# Values of outward shift of the neighbours and defect formation energy for point defects in crystals that contain sulfur

Calculated outward shift of the neighbours and defect formation energy are given here for 18 point defects in crystals that contain sulfur. The method is SevenNet-l3i5, and the program is SevenNet.

<table>
<tr><th>crystal</th><th>crystal structure</th><th>defect</th><th>mean outward shift of neighbours (Å)</th><th>defect formation energy (eV)</th></tr>
<tr><td>WS2</td><td>–</td><td>W-on-S antisite, sheet, cell of 36 atoms</td><td>0.21</td><td>3.8</td></tr>
<tr><td>CdZnS2</td><td>P3m1</td><td>Cd-on-Zn antisite, cell of 36 atoms</td><td>0.16</td><td>0.2</td></tr>
<tr><td>TaS2</td><td>–</td><td>Ta vacancy, sheet, cell of 35 atoms</td><td>0.16</td><td>4.5</td></tr>
<tr><td>Be4CdSe2S3</td><td>R3m</td><td>Be-on-S antisite (site 1 of 3), cell of 40 atoms</td><td>0.15</td><td>4.4</td></tr>
<tr><td>Pb5Se2S3</td><td>R-3m</td><td>Pb vacancy (site 2 of 3), cell of 29 atoms</td><td>0.11</td><td>1.4</td></tr>
<tr><td>Al2S3</td><td>R-3c</td><td>Al vacancy, cell of 29 atoms</td><td>0.04</td><td>2.3</td></tr>
<tr><td>CsCu4S3</td><td>P4/mmm</td><td>Cu vacancy, cell of 31 atoms</td><td>0.01</td><td>0.3</td></tr>
<tr><td>VS2</td><td>–</td><td>V vacancy, sheet, cell of 35 atoms</td><td>−0.02</td><td>4.8</td></tr>
<tr><td>NiS</td><td>NiAs type</td><td>Ni vacancy, cell of 35 atoms</td><td>−0.03</td><td>−0.1</td></tr>
<tr><td>PtS</td><td>P4_2/mmc</td><td>Pt vacancy, −1% biaxial strain in the (001) plane, cell of 31 atoms</td><td>−0.07</td><td>0.9</td></tr>
<tr><td>Zn4TeSeS2</td><td>R3m</td><td>Se vacancy, cell of 31 atoms</td><td>−0.07</td><td>3.4</td></tr>
<tr><td>ReTeS</td><td>F-43m</td><td>S-on-Te antisite, cell of 24 atoms</td><td>−0.12</td><td>−0.2</td></tr>
<tr><td>Li2CuS2</td><td>P-4m2</td><td>Cu-on-Li antisite (site 1 of 2), −1.5% biaxial strain in the (001) plane, cell of 30 atoms</td><td>−0.12</td><td>1.4</td></tr>
<tr><td>Zn2SeS</td><td>P-4m2</td><td>Zn vacancy, cell of 31 atoms</td><td>−0.14</td><td>3.2</td></tr>
<tr><td>Mg2Zn3SeS4</td><td>R3m</td><td>Mg vacancy (next to 3 S and 1 Se), cell of 29 atoms</td><td>−0.16</td><td>5.1</td></tr>
<tr><td>ZnS</td><td>zinc blende</td><td>S vacancy, cell of 31 atoms</td><td>−0.30</td><td>2.4</td></tr>
<tr><td>Ge2TeS</td><td>Cm</td><td>Te vacancy, cell of 35 atoms</td><td>−0.32</td><td>1.7</td></tr>
<tr><td>Ga2SeS</td><td>–</td><td>Ga vacancy (next to 1 Ga and 3 S), sheet, cell of 35 atoms</td><td>−0.61</td><td>2.0</td></tr>
</table>

At 0.21 Å, the W-on-S antisite in WS2 has the largest outward shift of the neighbours in the table. At the other end stands the Ga vacancy in Ga2SeS, with −0.61 Å. Across this table, knowing the defect formation energy of a crystal says little about its outward shift of the neighbours.

The energies are for neutral defects. Exchange of atoms is with the pure elements.